**The longitudinal speed of sound and volume per atom of crystals of three elements**

This section collects the longitudinal speed of sound and volume per atom of 6 crystals of three elements. Every value was obtained from PBEsol calculations carried out in Quantum ESPRESSO.

| crystal | longitudinal speed of sound (km/s) | volume per atom (Å³) |
|---|---|---|
| ScAuO2 (P6_3/mmc) | 4.990 | 13.6 |
| SrCa2As2 (P-3m1) | 4.388 | 29.7 |
| Sr2ClF3 (R3m) | 4.283 | 19.6 |
| Li2HF (C2/m) | 8.023 | 8.1 |
| TiV2B6 (R-3m) | 11.262 | 7.9 |
| BaLiAs (P-6m2) | 3.897 | 26.3 |

Among all entries, the largest volume per atom is found for SrCa2As2 and the smallest volume per atom for TiV2B6, with values of 29.7 Å³ and 7.9 Å³ respectively. Sorting the crystals by longitudinal speed of sound reveals a general tendency for the volume per atom to be smaller where the longitudinal speed of sound is higher. The trend does not hold for every pair. For SrCa2As2 the longitudinal speed of sound is 4.388 km/s, higher than the 4.283 km/s of Sr2ClF3, but the volume per atom of SrCa2As2 is 29.7 Å³, which is larger than the 19.6 Å³ found for Sr2ClF3.